**Electron affinity and maximum atomic spin moment across films that contain vanadium**

Here are 6 films that contain vanadium, each with its electron affinity and maximum atomic spin moment. The numbers come from calculations with r2SCAN, run in the unnamed code.

\begin{tabular}{lrrrr}
\hline
crystal & crystal structure & film & electron affinity (eV) & max. spin moment of an atom (μB) \\
\hline
MgVO3(010) & Cmcm & 20.3 Å & 3.76 & 0.8 \\
HfVO4(010) & Cmmm & 6.6 Å & 5.23 & 0.9 \\
VTl2CS(11-20) & P-6m2 & 3.5 Å & 3.02 & 1.0 \\
NbVO4(110) & I4\_1md & 7.0 Å & 4.91 & 1.5 \\
Mg4VO5(001) & I4/m & 6.4 Å & 1.53 & 2.4 \\
V2Mn2O7(010) & C2/m & 8.5 Å & 4.41 & 4.0 \\
\hline
\end{tabular}

V2Mn2O7(010) has the largest maximum atomic spin moment in the table. The smallest belongs to MgVO3(010). In this table, the electron affinity and the maximum atomic spin moment show no clear relation.